Crystals of three elements: calculated minimum optical phonon frequency and density

The table lists minimum optical phonon frequency and density for 11 crystals of three elements, all calculated at the SevenNet-l3i5 level with SevenNet 0.13.0.

| crystal | min. optical phonon at Γ (cm⁻¹) | density (g/cm³) |
|---|---|---|
| La2HC (R-3m) | 82.43 | 6.0 |
| CaMgF4 (Cmmm) | 63.29 | 2.8 |
| NaBrF6 (R-3) | -45.04 | 3.2 |
| ZrTa3Si8 (Cm) | 52.52 | 7.7 |
| TiBrCl (P4/nmm) | -90.28 | 3.9 |
| ZrSiC2 (R3m) | 148.31 | 4.3 |
| LiSbF6 (R-3) | -107.95 | 3.1 |
| Al4AsP3 (P-4m2) | 96.20 | 2.7 |
| Ag2Sn2C3 (R3m) | -42.56 | 7.3 |
| RbAgBr2 (P-3m1) | 25.66 | 4.5 |
| CrMo3N4 (P-6m2) | -88.64 | 8.4 |

- Plotted against each other, minimum optical phonon frequency and density show no clear pattern for these crystals.
- TiBrCl and CrMo3N4 have nearly the same minimum optical phonon frequency (-90.28 cm⁻¹ and -88.64 cm⁻¹) but clearly different densities: 3.9 g/cm³ and 8.4 g/cm³.
- Of all entries, ZrSiC2 has the highest minimum optical phonon frequency (148.31 cm⁻¹) and LiSbF6 the lowest (-107.95 cm⁻¹).

For the phonon table: imaginary frequencies are given as negative numbers. If one is present, this form of the structure is not stable.